# Calculated elastic constant C11, shear modulus, elastic constant C12 and mean nearest-neighbour distance for a set of crystals that contain mercury

The following table presents the elastic constant C11, shear modulus, elastic constant C12 and mean nearest-neighbour distance of 12 crystals that contain mercury, as calculated with PBEsol using GPAW.

| crystal | structure | C11 (GPa) | shear modulus (GPa) | C12 (GPa) | mean nearest-neighbour distance (Å) |
|---|---|---|---|---|---|
| Cs4HgP2 | R-3m | 24 | 6 | 10.1 | 3.05 |
| Rb4HgP2 | R-3m | 28 | 8 | 10.3 | 2.97 |
| HgTe | P3_121 | 49 | 15 | 17.1 | 2.74 |
| CsHgCl3 | cubic perovskite | 57 | 12 | 23.6 | 2.86 |
| Li3Hg | Fm-3m | 31 | 10 | 26.4 | 2.81 |
| Cd2HgTe2Se | I-4m2 | 70 | 14 | 28.1 | 2.73 |
| Hg2TeSe | R3m | 69 | 14 | 36.3 | 2.70 |
| HgTe | zinc blende | 53 | 14 | 37.0 | 2.82 |
| LiHgAs | half-Heusler | 80 | 26 | 39.0 | 2.72 |
| CdHgS2 | P3m1 | 85 | 16 | 53.2 | 2.53 |
| HgSe | rock salt | 112 | 23 | 53.3 | 2.84 |
| HgO | rock salt | 142 | 12 | 132.7 | 2.42 |

The elastic constant C11 and the shear modulus vary largely in the same direction: a higher elastic constant C11 usually coincides with a higher shear modulus. One deviation concerns HgO and HgTe (P3_121). The elastic constant C11 is higher for HgO, at 142 GPa against 49 GPa, but the shear modulus of HgO, 12 GPa, is lower than that of HgTe (P3_121), 15 GPa. The values of the shear modulus span the interval between 6 GPa, found for Cs4HgP2, and 26 GPa, found for LiHgAs.